**Results for point defects in crystals that contain vanadium: maximum atomic spin moment, change in volume per atom and density of states near the Fermi level**

We calculated maximum atomic spin moment, change in volume per atom and density of states near the Fermi level for 17 point defects in crystals that contain vanadium with PBE+D3(BJ) in GPAW 26.7.0, and the results are collected in the table below.

```
crystal	crystal structure	defect	max. spin moment of an atom (μB)	change in volume (%)	DOS within 0.4 eV of the Fermi level (states/eV per atom)
VBiC2	P3m1	25% Zr	0.161	5.68	0.400
VWS4	P-6m2	25% As	0.355	1.52	0.429
VS2	CdI2 type	25% Sb	0.431	9.66	0.678
VReS4	P-6m2	25% Sb	0.447	9.38	0.415
VSbS4	P-6m2	Ge-doped, cell of 24 atoms	0.532	-4.08	0.538
VW3Se4S4	P-6m2	25% I	0.601	3.24	0.310
VWTe2S2	P-6m2	25% Sb	0.623	-0.82	0.411
VMoTe2S2	P-6m2	12.5% Cl	0.644	1.09	0.642
VMoSe2S2	P3m1	Bi-doped, cell of 24 atoms	0.648	4.60	0.527
VMoS4	P-3m1	4.17% P	0.681	-0.58	0.312
VMoSe3S	P3m1	8.33% P, −1% biaxial strain in the (0001) plane	0.756	-1.30	0.466
VSeS	P3m1	25% Br	0.767	0.65	0.426
TaVS4	P-6m2	Sb-doped, cell of 24 atoms	0.788	2.65	0.477
VMoSeS3	P3m1	Nb-doped, cell of 24 atoms	0.804	1.58	0.275
VWSe4	P-6m2	Nb-doped, cell of 24 atoms	0.840	0.56	0.409
NbVSe4	P-6m2	Ge-doped, cell of 24 atoms	0.842	2.25	0.574
TaVSe4	P-6m2	25% Sb, −0.8% biaxial strain in the (0001) plane	1.015	4.15	0.720
```

Knowing the change in volume per atom of a crystal here tells you little about its maximum atomic spin moment. The change in volume per atom is largest for VS2 with 25% Sb, at 9.66 %, and smallest for Ge-doped VSbS4, at -4.08 %.